Table of minimum optical phonon frequency, density, maximum zone-centre phonon frequency without LO shift and mean nearest-neighbour distance for crystals of space group I4/mmm

Minimum optical phonon frequency, density, maximum zone-centre phonon frequency without LO shift and mean nearest-neighbour distance, calculated with PBEsol in VASP 6.6.1, for 11 crystals of space group I4/mmm. Values are below.

```
crystal   min. optical phonon at Γ (cm⁻¹)  density (g/cm³)  max. phonon at Γ, no LO shift (cm⁻¹)  mean nearest-neighbour distance (Å)
Au8Pt                                  73           19.514                                   140                                2.853
CuPt2                                  99           18.143                                   232                                2.634
Pb4As2O                              -114            9.320                                   190                                2.637
CaAu2Si2                               56            8.790                                   449                                2.591
LaCo2Si2                              156            6.677                                   388                                2.436
CdCu2S2                                14            6.239                                   279                                2.485
Y2TeO2                                 72            6.022                                   518                                2.459
Ca2HfO4                              -127            5.489                                   671                                2.072
ScNi2Si2                              172            5.348                                   474                                2.382
Mg3Zn2O5                              109            4.951                                   608                                2.104
BaAl2Si2                              123            3.865                                   346                                2.719
```

As mean nearest-neighbour distance goes up, maximum zone-centre phonon frequency without LO shift mostly goes down. A few rows do not fit. BaAl2Si2 is an exception with respect to CuPt2. Its mean nearest-neighbour distance is larger (2.719 Å against 2.634 Å), but its maximum zone-centre phonon frequency without LO shift is higher (346 cm⁻¹ against 232 cm⁻¹).

Negative values in the phonon table are imaginary frequencies. The structure is not stable in this form.